For 9 crystals that contain nitrogen, the effective electron mass and band gap were calculated with SCAN using GPAW, and the results are given in the table. The calculations were carried out on structures that had already been relaxed with PBE. The column of mean atomic masses is given by the formula of each crystal rather than by the calculations.

| crystal | mean atomic mass (u) | electron mass (mₑ) | band gap (eV) |
|---|---|---|---|
| AlGaInN3 (Cm) | 42.3 | 0.18 | 1.621 |
| Na2LiC3N3O3 (Cm) | 14.9 | 0.64 | 4.917 |
| AlGa2AsPN (C222_1) | 47.7 | 0.12 | 1.062 |
| NaCNO (R3m) | 16.3 | 0.64 | 4.817 |
| NaNO2 (Imm2) | 17.2 | 2.98 | 2.862 |
| LiCNO (R3m) | 12.2 | 0.67 | 5.203 |
| Al5GaN6 (P31m) | 24.1 | 0.29 | 4.239 |
| MgGeN2 (P3m1) | 31.2 | 0.12 | 0.346 |
| ScInN2 (P3m1) | 46.9 | 0.21 | 1.633 |

Values of the band gap range from 0.346 eV for MgGeN2 to 5.203 eV for LiCNO. Across the table, a larger band gap mostly coincides with a lower mean atomic mass. An exception to this tendency is provided by ScInN2 and MgGeN2: ScInN2 has the larger band gap of the two (1.633 eV against 0.346 eV), yet its mean atomic mass (46.9 u) is higher than that of MgGeN2 (31.2 u).